Computed work function and density of states near the Fermi level for a set of films that contain titanium

For 13 films that contain titanium we collect here the work function and density of states near the Fermi level, obtained from calculations with BLYP in SIESTA. The crystal structures had been relaxed beforehand with PBEsol.

| crystal | crystal structure | film | work function (eV) | DOS within 0.2 eV of the Fermi level (states/eV per atom) |
|---|---|---|---|---|
| ZrTiN2(110) | P4/mmm | 6.6 Å | 2.0 | 0.426 |
| ZrTiSi2(010) | Pmc2_1 | 15.4 Å | 3.1 | 0.625 |
| TiSi2(001) | Fddd | 10.6 Å | 3.1 | 0.588 |
| TiSi(100) | Cmmm | 10.9 Å | 3.2 | 0.628 |
| ZrTi4N5(100) | C2/m | 13.1 Å | 3.2 | 0.377 |
| Ti2O3(10-11) | R-3c | 6.3 Å | 3.3 | 0.400 |
| HfTi2N3(10-10) | P-3m1 | 7.9 Å | 3.4 | 0.513 |
| TiFeSb(110) | half-Heusler | 8.3 Å | 3.4 | 0.755 |
| HfTi2(100) | C2/m | 7.3 Å | 3.5 | 1.753 |
| TiGe2(100) | Fddd | 3.7 Å | 3.5 | 0.655 |
| TiCu2Au(110) | P4/mmm | 8.9 Å | 3.8 | 0.859 |
| TiPdSi2(010) | P2_1/m | 7.0 Å | 4.0 | 0.590 |
| TiVO4(010) | Cmmm | 9.8 Å | 4.9 | 0.329 |

In this table, the work function and the density of states near the Fermi level show no clear relation to each other. The work function spans a range from 2.0 eV for ZrTiN2(110) to 4.9 eV for TiVO4(010).